Each row of the table is one of 8 crystals of space group Pnma. The columns give the effective hole mass, band gap and density from r2SCAN calculations. VASP was used for all of them.

| crystal | hole mass (mₑ) | band gap (eV) | density (g/cm³) |
|---|---|---|---|
| LuYO3 | 1.0 | 4.962 | 7.65 |
| KBaI3 | 1.2 | 4.561 | 3.71 |
| Cs2ZnBr4 | 1.1 | 4.532 | 4.00 |
| CsBaI3 | 1.2 | 4.184 | 4.26 |
| CdSnO3 | 1.9 | 1.560 | 7.59 |
| TlAgSe | 0.6 | 0.900 | 8.74 |
| Sr2Sn | 0.3 | 0.514 | 4.24 |
| Sc2Se3 | 0.5 | 0.506 | 5.09 |

TlAgSe has the highest density here, 8.74 g/cm³. KBaI3 has the lowest, 3.71 g/cm³. In this table, knowing the density of a crystal tells us little about its band gap.